# Calculated effective hole mass and density of crystals that contain cadmium

We calculated the effective hole mass and density of 6 crystals that contain cadmium with SG4, using VASP, and collect the results here.

\begin{tabular}{lrrr}
\hline
crystal & structure & hole mass (mₑ) & density (g/cm³) \\
\hline
MgCd4Te5 & R3m & 0.21 & 5.4 \\
MgZnCd2Te4 & Amm2 & 0.21 & 5.3 \\
MgZnCd2Se4 & Amm2 & 0.24 & 5.0 \\
MgZnCd2O4 & Amm2 & 0.27 & 5.6 \\
HfCdN2 & I4\_1/amd & 0.58 & 10.6 \\
Cd2GeO4 & I-42d & 1.56 & 6.0 \\
\hline
\end{tabular}

On the whole, a larger effective hole mass goes with a higher density, but not in every case. One exception is MgZnCd2Se4, with an effective hole mass of 0.24 mₑ and a density of 5.0 g/cm³, compared with MgCd4Te5, with an effective hole mass of 0.21 mₑ and a density of 5.4 g/cm³. Its effective hole mass is larger, but its density is lower. These calculations do not settle whether each crystal can be made. A few of them have so far been described only on paper.